Computed electron affinity and minimum direct gap for films with (11-20) faces that contain nitrogen

Below are 9 films with (11-20) faces that contain nitrogen. The electron affinity and minimum direct gap in the table come from PBE calculations run in Quantum ESPRESSO.

| crystal | crystal structure | film | electron affinity (eV) | minimum direct gap (eV) |
|---|---|---|---|---|
| InN(11-20) | wurtzite | 9.0 Å | 4.96 | 0.4 |
| B2PN(11-20) | R3m | 7.3 Å | 4.82 | 0.9 |
| Sc3Al2GaN6(11-20) | – | 9 Å, Ga at the surface | 2.88 | 1.1 |
| MgSiN2(11-20) | P3m1 | 9.3 Å | 3.00 | 1.7 |
| AlB3N4(11-20) | P3m1 | 4.1 Å | 3.53 | 1.8 |
| ScGaN2(11-20) | P3m1 | 8.5 Å | 2.58 | 1.8 |
| AlGaB2N4(11-20) | P3m1 | 5.8 Å | 3.04 | 2.1 |
| Sc2Al5Ga3N10(11-20) | – | 8 Å, Sc at the surface | 2.09 | 2.2 |
| BN(11-20) | wurtzite | 8.9 Å | 2.80 | 4.3 |

There is a tendency for the minimum direct gap to be smaller where the electron affinity is larger. AlB3N4(11-20) has a larger electron affinity than Sc3Al2GaN6(11-20) (3.53 eV vs. 2.88 eV), yet the minimum direct gap of AlB3N4(11-20) is larger: 1.8 eV vs. 1.1 eV.